**Results for crystals that contain yttrium: Young's modulus, effective electron mass and density**

The following 7 crystals that contain yttrium were calculated with r2SCAN in the unnamed plane-wave code, and the table gives their Young's modulus, effective electron mass and density.

```
crystal    structure  Young's modulus (GPa)  electron mass (mₑ)  density (g/cm³)
YGaO3            R3c                    197                0.47            6.131
Y2Se3           Immm                     67                0.44            4.684
YGaO3            R32                    181                0.39            5.704
YAlGaInO6         R3                    230                0.36            6.175
Y3AlN4            Pm                    115                0.36            4.633
YInO3            R32                    169                0.35            6.099
Y2ScInN4       I-4m2                    272                0.35            6.097
```

A higher Young's modulus mostly goes with a higher density in this set. A counterexample is Y2ScInN4 against YGaO3 (R3c): its Young's modulus is higher (272 GPa against 197 GPa), but its density of 6.097 g/cm³ is lower than the 6.131 g/cm³ of YGaO3 (R3c).